This entry records maximum gap near the Fermi level, outward shift of the neighbours, defect formation energy and maximum shift of a host atom of 8 point defects in crystals that contain germanium. The values were calculated with PBE, using CP2K.

```
crystal    crystal structure                                               defect  max. gap near the Fermi level (eV)  mean outward shift of neighbours (Å)  defect formation energy (eV)  max. shift of a host atom (Å)
Si5Ge4Sn3               P3m1    Ge-on-Sn antisite (site 3 of 3), cell of 36 atoms                                0.23                                 -0.14                         -0.32                            0.1
Si3Ge5                  P3m1    Ge-on-Si antisite (site 2 of 3), cell of 32 atoms                                0.32                                  0.04                         -0.11                            0.1
SiGe             zinc blende                  Si-on-Ge antisite, cell of 32 atoms                                0.63                                 -0.05                         -0.17                            0.0
GeSnO4                  Pnc2  O vacancy (next to 2 Ge and 1 Sn), cell of 23 atoms                                1.08                                 -0.02                          3.44                            0.3
Si2GeN4                 Imma           Si vacancy (4-fold site), cell of 27 atoms                                1.32                                  0.31                          8.97                            0.4
ZrTi2GeO8                 Pm            O vacancy (site 4 of 8), cell of 23 atoms                                2.15                                  0.10                          3.05                            1.3
SiGe5N8                   Pm    Si-on-Ge antisite (site 4 of 5), cell of 28 atoms                                2.19                                 -0.09                         -2.43                            0.1
SiGeO4                    Pc                  Si-on-Ge antisite, cell of 24 atoms                                4.46                                 -0.13                         -3.43                            0.2
```

In most pairs of crystals, the one with the higher defect formation energy also had the larger outward shift of the neighbours. Against this tendency, the Ge-on-Sn antisite in Si5Ge4Sn3 had a higher defect formation energy than the Si-on-Ge antisite in SiGe5N8 (-0.32 eV and -2.43 eV) but a smaller outward shift of the neighbours (-0.14 Å and -0.09 Å).

Only neutral defects were considered. Their energies assume exchange of atoms with the pure elements.